Calculated distance to the site's neighbours and change in volume per atom for point defects in crystals that contain indium

This table covers distance to the site's neighbours and change in volume per atom for 17 point defects in crystals that contain indium. The numbers come from calculations. They were run in MACE with MACE-MPA-0.

| crystal | crystal structure | defect | mean distance to neighbours (Å) | change in volume (%) |
|---|---|---|---|---|
| AlGaIn2O6 | P-6m2 | 25% Mg | 2.1612 | -1.60 |
| InBr | Cmcm | Cd-doped, cell of 24 atoms | 3.2638 | -1.13 |
| Ga6InSb7 | Imm2 | 14.3% Se | 2.6320 | -0.97 |
| Al3InC3 | P-6m2 | 8.33% N | 2.0656 | -0.94 |
| In2CO | R3m | N-doped, cell of 28 atoms | 2.1912 | -0.48 |
| ScAl2In3N6 | P31m | Sn-doped, cell of 36 atoms | 2.0862 | -0.44 |
| Sc3InN4 | I4/mmm | Sn-doped, cell of 32 atoms | 2.2511 | -0.41 |
| InAgS2 | I-42d | Mg-doped, cell of 32 atoms | 2.5027 | -0.34 |
| AlGaIn2Sb4 | Pmm2 | Sn-doped, cell of 32 atoms | 2.7529 | 0.19 |
| Ga5InN6 | P3m1 | C-doped, cell of 36 atoms | 1.9861 | 0.53 |
| Al2GaInN4 | P-42m | C-doped, cell of 32 atoms | 2.0076 | 0.54 |
| InAs | zinc blende | 25% Ge | 2.6690 | 0.56 |
| Zn5In | R32 | Al-doped, cell of 24 atoms | 2.8326 | 0.73 |
| Al3InO6 | R3 | 8.33% N | 1.9740 | 1.23 |
| ScIn3N4 | Pm | 25% C | 2.1901 | 2.07 |
| Al2Ga2InAs5 | R3m | 20% Ge | 2.5423 | 2.21 |
| InB3P4 | P-4m2 | 12.5% Se | 2.1364 | 3.91 |

InB3P4 with 12.5% Se has the largest change in volume per atom in the table, at 3.91 %. AlGaIn2O6 with 25% Mg has the smallest, at -1.60 %. The change in volume per atom and the distance to the site's neighbours show no clear relation in this table.